Crystals of space group P3m1: density, mean nearest-neighbour distance, degree of spin polarisation near the Fermi level and net spin moment per atom

The table lists the density, mean nearest-neighbour distance, degree of spin polarisation near the Fermi level and net spin moment per atom of 11 crystals of space group P3m1. All values were calculated with PBE in VASP.

```
crystal      density (g/cm³)  mean nearest-neighbour distance (Å)  degree of spin polarisation (%)  net moment per atom (μB)
VSi4SnC4                 4.2                                 1.97                              0.2                      0.21
TiNbCN                   6.4                                 2.21                             12.2                      0.05
CoNi2Ir3Si3             10.7                                 2.40                             19.9                      0.31
CdCu3O4                  5.9                                 1.99                             20.6                      0.16
MnCoPt                  12.7                                 2.53                             23.6                      1.79
Mn2NCl                   5.0                                 2.00                             26.7                      0.91
CoCu5Ag2                 9.1                                 2.58                             37.2                      0.20
NaCoCuS2                 4.1                                 2.42                             45.1                      0.52
Co3PdPt2                13.8                                 2.57                             62.9                      1.06
Fe2Co3Ni                 8.6                                 2.49                             67.2                      1.77
LaTiFe2O6                5.6                                 2.10                            100.0                      0.90
```

The density of Co3PdPt2 is the highest in this set, at 13.8 g/cm³. At the other end, NaCoCuS2 has a density of 4.1 g/cm³. Crystals with a higher density tend to have a larger mean nearest-neighbour distance. The trend is not strict. The trend does not hold for CdCu3O4 and NaCoCuS2. CdCu3O4 has a higher density than NaCoCuS2 (5.9 g/cm³ and 4.1 g/cm³). Its mean nearest-neighbour distance of 1.99 Å is still smaller than the 2.42 Å of NaCoCuS2. The mean density is 9.8 g/cm³ for the 6 crystals that contain cobalt. It is 5.4 g/cm³ for all other crystals listed.

Whether every crystal listed here can be made is not shown by these calculations. Some are known only on paper.